The following table gives calculated values for 7 films that contain sulfur. The minimum direct gap and surface energy were computed with r2SCAN, and all runs were performed with GPAW.

```
crystal         crystal structure    film  minimum direct gap (eV)  surface energy (J/m²)
Mg2SeS(100)                  Pmmn   3.8 Å                      2.5                    0.7
MgCd2S3(100)               Pmn2_1   8.2 Å                      2.6                    0.5
AgGaS2(110)                 I-42d   8.2 Å                      2.2                    0.5
ZnCd2SeS2(100)              I-4m2   4.1 Å                      2.3                    0.4
Cd4TeSeS2(010)                 Cm  10.7 Å                      1.8                    0.3
CdHgS2(100)                Pmn2_1   4.2 Å                      2.2                    0.3
BiS2(001)                    C2/m   4.4 Å                      1.9                    0.1
```

In general, the higher the surface energy, the larger the minimum direct gap, with some exceptions. AgGaS2(110) and ZnCd2SeS2(100) form an exception: the higher surface energy belongs to AgGaS2(110) (0.5 J/m², compared with 0.4 J/m²), whereas its minimum direct gap (2.2 eV) is smaller than that of ZnCd2SeS2(100) (2.3 eV). Among all entries, the minimum direct gap is largest for MgCd2S3(100), with 2.6 eV, and smallest for Cd4TeSeS2(010), with 1.8 eV.